This table reports calculated volume per atom and density for 16 crystals of space group Pmm2 that contain nitrogen. The calculations were made with MACE-MPA-0 in MACE 0.3.16. The mean atomic mass follows directly from the formula and does not depend on the calculations.

| crystal | volume per atom (Å³) | density (g/cm³) | mean atomic mass (u) |
|---|---|---|---|
| ZrTiCr2N4 | 9.676 | 6.4 | 37.4 |
| NbVN2 | 9.956 | 7.2 | 43.0 |
| Sc3Al2GaN6 | 10.262 | 4.6 | 28.5 |
| Ta2WMoN4 | 10.380 | 14.0 | 87.2 |
| TaWCN | 10.567 | 15.4 | 97.7 |
| TaNbN2 | 10.904 | 11.5 | 75.5 |
| HfTa3W2N6 | 10.944 | 14.8 | 97.8 |
| Sc2AlInN4 | 11.105 | 5.4 | 36.0 |
| ZrHf2CrN4 | 11.151 | 10.4 | 69.5 |
| Hf2TaNbN4 | 11.167 | 12.8 | 85.9 |
| Ta2CN | 11.246 | 14.3 | 97.0 |
| ZrHf2VN4 | 11.291 | 10.2 | 69.4 |
| Zr2HfTa3N6 | 11.483 | 11.9 | 82.3 |
| HfTaCN | 11.821 | 13.5 | 96.4 |
| YGaIn2N4 | 12.787 | 7.2 | 55.5 |
| Ga4AsPN2 | 16.572 | 5.2 | 51.6 |

In this table, the mean atomic mass and the volume per atom show no clear relation to each other. At 16.572 Å³, the volume per atom of Ga4AsPN2 is the largest in the set. The smallest volume per atom belongs to ZrTiCr2N4, with 9.676 Å³. Crystals that contain gallium, of which there are 3, average 13.207 Å³ in volume per atom, while the others average 10.899 Å³.